## Table of minimum direct gaps for crystals that contain rubidium

This table gives the minimum direct gaps for 12 crystals that contain rubidium. The values come from calculations with HSE06@PBE, done in GPAW 26.7.0. The structures used here come from an earlier relaxation with PBE. The mean atomic mass is not a result of the calculations. It follows from the formula.

```
crystal              minimum direct gap (eV)  mean atomic mass (u)
RbPH2O4 (P2_1/m)                         6.9                 22.81
RbNa3F4 (Cmmm)                           7.5                 28.80
RbAsF6 (R-3)                             7.7                 34.30
RbGaF4 (I-4m2)                           7.6                 38.53
RbK5S6 (Amm2)                            2.8                 39.44
Rb2S3 (Cmc2_1)                           2.4                 53.42
RbNaGeAs2 (Ima2)                         1.4                 66.19
CsRbCl2 (R-3m)                           6.1                 72.32
Cs3Rb2Cl5 (P4/mmm)                       6.2                 74.69
Rb2Se5 (P2_12_12_1)                      1.9                 80.83
RbAgBi2O4 (C2)                           3.3                 84.41
Rb3Au3Sb2 (R-3m)                         1.7                136.35
```

The table shows an inverse link. A higher mean atomic mass mostly comes with a smaller minimum direct gap. RbAgBi2O4 and RbNaGeAs2 go against this tendency. The mean atomic mass of RbAgBi2O4 is higher, 84.41 u against 66.19 u. Yet its minimum direct gap is larger, 3.3 eV against 1.4 eV. At the top of the range in minimum direct gap stands RbAsF6, with 7.7 eV. At the bottom stands RbNaGeAs2, with 1.4 eV.